Calculations with WC in FLEUR supply the net spin moments per atom of 17 crystals with the Heusler structure, which the following table sets side by side. A prior relaxation with PBEsol fixes the crystal structures used here. We take the mean atomic mass straight from each formula rather than from the calculations.

```
crystal  net moment per atom (μB)  mean atomic mass (u)
MnFe2Si                      0.75                    49
VFe2Si                       0.20                    48
MnPd2Ge                      1.01                    85
MnCo2Ge                      1.25                    61
FeRu2Pb                      1.05                   116
Co2NiGe                      0.54                    62
VFeRu2                       1.02                    77
TaMn2Al                      0.50                    79
CrAlFe2                      0.00                    48
BeFeCo2                      1.07                    46
FeCo2Si                      1.30                    50
MnNi2Sn                      0.98                    73
CrCo2Si                      1.00                    49
Ni2ReSn                      0.31                   106
NbMn2Al                      0.49                    57
VCo2Sn                       0.73                    72
MnGaFe2                      0.00                    59
```

The net spin moment per atom and the mean atomic mass show no clear relation in this table. Similar net spin moments per atom do not guarantee similar mean atomic masses. MnPd2Ge has 1.01 μB and 85 u, while CrCo2Si has 1.00 μB and 49 u.